# Computed minimum direct gap and electron affinity across single layers

For this screening we calculated the minimum direct gap and electron affinity of 9 single layers using PBE as implemented in GPAW 26.7.0, and the results are collected in the table. All calculations start from structures relaxed earlier with PBEsol.

| crystal | minimum direct gap (eV) | electron affinity (eV) |
|---|---|---|
| InSe | 1.78 | 4.03 |
| Ti2Se3S | 0.43 | 5.64 |
| Hf3Se2S4 | 0.98 | 5.03 |
| MgZnBr4 | 3.94 | 3.27 |
| BiSbTe2S | 1.08 | 4.32 |
| Bi2Se3 | 1.23 | 4.40 |
| ZrSn2Se6 | 0.83 | 5.50 |
| MgHgCl4 | 2.99 | 4.57 |
| Zr2Hf2Se5S3 | 0.57 | 5.13 |

On the whole, the electron affinity and the minimum direct gap run against each other: where the electron affinity is larger, the minimum direct gap tends to be smaller. An exception to this trend shows up with MgHgCl4 and BiSbTe2S. Although MgHgCl4 has the larger electron affinity of the two (4.57 eV against 4.32 eV), its minimum direct gap is larger, at 2.99 eV against 1.08 eV. Of all the crystals, 6 contain selenium. Their mean minimum direct gap is 0.97 eV, against 2.67 eV for the remaining ones. MgZnBr4 stands out with the largest minimum direct gap in the table (3.94 eV), and Ti2Se3S has the smallest minimum direct gap (0.43 eV).